The table below lists the layer spacing and energy above the bulk of 16 sheets that contain bromine, all calculated with PBE+D3(BJ) in Quantum ESPRESSO.

```
crystal         form  layer spacing (Å)  energy above the bulk (J/m²)
In2PBr      2 layers            11.1014                          0.21
Sn2BrN      2 layers            10.9224                          0.29
In2BrClO2   2 layers             8.4187                          0.23
LaBr2       4 layers             6.8904                          0.26
Zn2PBr      3 layers             6.8444                          0.33
LiInI2Br2   2 layers             6.6286                          0.23
MgIBr       2 layers             6.5630                          0.22
BiBr3       2 layers             6.4589                          0.18
SbBr3       2 layers             6.4463                          0.18
CdBr2       2 layers             6.3387                          0.21
ZnCdBr4     2 layers             6.2849                          0.22
AuBr        3 layers             6.2261                          0.31
ZnCdBr2Cl2  2 layers             6.1208                          0.21
Mg2BrCl3    2 layers             6.0574                          0.20
Ag4I2BrCl   2 layers             5.8176                          0.36
HgPBr       5 layers             5.1347                          0.45
```

Sorting by layer spacing doesn't put the energy above the bulk values in any recognisable order for this table. In this set, In2PBr has the largest layer spacing, 11.1014 Å, and HgPBr the smallest, 5.1347 Å.